Crystals that contain gadolinium and their calculated shear modulus and Debye temperature

Below are the shear modulus and Debye temperature of 9 crystals that contain gadolinium. All values were calculated at the PET-OMat-S level with UPET 0.3.1.

```
crystal      structure  shear modulus (GPa)  elastic Debye temperature (K)
LaGdPt2Bi2       P-4m2                 36.1                          198.4
NaGdInHg        P4/nmm                 18.5                          171.9
GdMgCo4          F-43m                 33.0                          279.6
GdCoNi4           Cmmm                 66.2                          374.3
LiGd2ZnIn2       P-6m2                 26.3                          220.7
Gd2AgGe2        P4/mbm                 37.9                          249.7
Th2GdFe9           R3m                 31.6                          238.2
GdTl3       Cu3Au type                 21.8                          151.2
Gd2O3            P-4m2                 43.0                          318.1
```

On the whole, the shear modulus follows the Debye temperature: where the Debye temperature is higher, the shear modulus is usually higher too. An exception is Th2GdFe9: its Debye temperature (238.2 K) is higher than that of LaGdPt2Bi2 (198.4 K), yet its shear modulus (31.6 GPa) is lower than that of LaGdPt2Bi2 (36.1 GPa). Of the crystals listed, GdCoNi4 has the highest shear modulus, at 66.2 GPa, while NaGdInHg has the lowest, at 18.5 GPa.